The table below lists the density of states near the Fermi level and volume per atom of 18 crystals that contain tantalum, calculated with PBEsol in GPAW. The mean atomic mass is not a result of the calculations but follows directly from the formula.

| crystal | structure | DOS within 0.2 eV of the Fermi level (states/eV per atom) | volume per atom (Å³) | mean atomic mass (u) |
|---|---|---|---|---|
| TiTa2W3 | P2/m | 1.0 | 16.257 | 160.21 |
| LaTaCoAu | Amm2 | 0.9 | 20.321 | 143.94 |
| TaGe | rock salt | 0.6 | 17.631 | 126.79 |
| TaMo2 | P-3m1 | 0.5 | 15.992 | 124.28 |
| TaVTe2 | R-3m | 1.2 | 19.157 | 121.77 |
| TaS | WC type | 0.6 | 15.047 | 106.50 |
| TaWC2 | P4/mmm | 0.4 | 10.606 | 97.20 |
| Ta2ReMoP4 | P3m1 | 0.4 | 14.747 | 95.99 |
| TaNbC | R3m | 0.7 | 13.791 | 95.29 |
| TaCo3 | Cu3Au type | 1.0 | 11.633 | 89.44 |
| TaNb3As2N2 | Cm | 0.2 | 13.851 | 79.69 |
| Ta3Nb2C5 | C2/m | 0.3 | 10.967 | 78.87 |
| Ti2Ta2Si3Ge | Pm | 0.4 | 15.416 | 76.81 |
| ZrTaC2 | Pmmm | 0.4 | 12.215 | 74.05 |
| TaNbMo2Si4 | Pmmm | 0.6 | 14.763 | 72.26 |
| TaMo3N4 | P-6m2 | 0.3 | 10.010 | 65.60 |
| TaNbAl4Ni2 | Cm | 0.8 | 14.444 | 62.40 |
| TaV2C2 | P6_3/mmc | 0.8 | 11.353 | 61.37 |

On the whole, the volume per atom follows the mean atomic mass, with a higher mean atomic mass usually accompanied by a larger volume per atom. For TaWC2 and TaNbMo2Si4, the tendency is reversed. Although TaWC2 has the higher mean atomic mass (97.20 u against 72.26 u), its volume per atom of 10.606 Å³ is smaller than that of TaNbMo2Si4, 14.763 Å³. Among these crystals, the largest volume per atom belongs to LaTaCoAu, at 20.321 Å³, and the smallest to TaMo3N4, at 10.010 Å³.